The table lists the density of states near the Fermi level and work function of 7 films that contain tantalum, calculated with rev-vdW-DF2 in CP2K. These calculations use structures previously relaxed with LDA.

| crystal | crystal structure | film | DOS within 0.2 eV of the Fermi level (states/eV per atom) | work function (eV) |
|---|---|---|---|---|
| Ta2AsP(010) | – | 8 Å, As at the surface | 0.63 | 4.945 |
| Ta10Ge2As3P5(010) | – | 8 Å, Ge at the surface | 0.62 | 4.876 |
| Ta10Sb2As3P5(010) | – | 8 Å, Sb at the surface | 0.59 | 4.855 |
| Ta10Bi2As3P5(010) | – | 8 Å, Bi at the surface | 0.44 | 4.623 |
| TaVC2(10-10) | R-3m | 3.5 Å | 0.58 | 4.197 |
| TaMo4(110) | I4/m | 14.9 Å | 0.60 | 4.062 |
| Ta2Nb2BC(10-10) | P-3m1 | 5.4 Å | 0.74 | 4.050 |

Ta2Nb2BC(10-10) has the highest density of states near the Fermi level, 0.74 states/eV per atom, and Ta10Bi2As3P5(010) the lowest, 0.44 states/eV per atom. No clear link between density of states near the Fermi level and work function appears in these data.